### The surface energy and density of states near the Fermi level of films with (10-10) faces

Here we have 8 films with (10-10) faces. For each one the table gives the surface energy and density of states near the Fermi level. These are calculated values, from PBEsol runs in PySCF 2.15.1.

```
crystal        crystal structure    film  surface energy (J/m²)  DOS within 0.2 eV of the Fermi level (states/eV per atom)
Hf(10-10)                    hcp   8.2 Å                  2.118                                                       1.27
IrSn(10-10)            NiAs type   3.5 Å                  1.570                                                       1.04
WMoGe2(10-10)              P-3m1   8.2 Å                  1.936                                                       0.71
MoP(10-10)             NiAs type   8.3 Å                  1.804                                                       0.65
Al(10-10)                    hcp   4.9 Å                  0.930                                                       0.47
In3Ag2(10-10)              P-3m1  12.2 Å                  0.741                                                       0.47
AlAg(10-10)                 R-3m   4.2 Å                  1.054                                                       0.40
SiC(10-10)             NiAs type   4.9 Å                  3.017                                                       0.16
```

Which crystal has the highest surface energy? It is SiC(10-10), at 3.017 J/m². The lowest belongs to In3Ag2(10-10), at 0.741 J/m². In this table, knowing the density of states near the Fermi level of a crystal tells you little about its surface energy. The two are not clearly linked.